### The formation energies of crystals of four elements from calculations

Below, the table shows the formation energies of 8 crystals of four elements, as we calculate them with PBE+D3(BJ) in VASP. We obtain the mean atomic mass from the formula, not from the calculations.

```
crystal,formation energy (eV/atom),mean atomic mass (u)
Hf4Te3Se3S2 (P3m1),-1.221,116.48
Sc3BiTe4Se2 (R3m),-1.062,101.22
TaMoSeS3 (P-6m2),-0.962,75.34
HfSnTe2S2 (P2/m),-0.758,102.75
Ta2Mo2TeSe7 (P3m1),-0.676,102.85
W2Sn2Se5S3 (Pm),-0.290,91.34
Na4Au2CS (Amm2),-0.168,66.25
BiSb3Te5S (Cm),-0.120,124.43
```

The formation energy ranges from -1.221 eV/atom for Hf4Te3Se3S2 up to -0.120 eV/atom for BiSb3Te5S. For this set of crystals, knowing the formation energy tells us little about the mean atomic mass. If we split the table, the 5 crystals that contain selenium reach a mean formation energy of -0.842 eV/atom, and the rest reach -0.349 eV/atom. These calculations cannot tell whether every crystal here can actually be made. Some exist only on paper.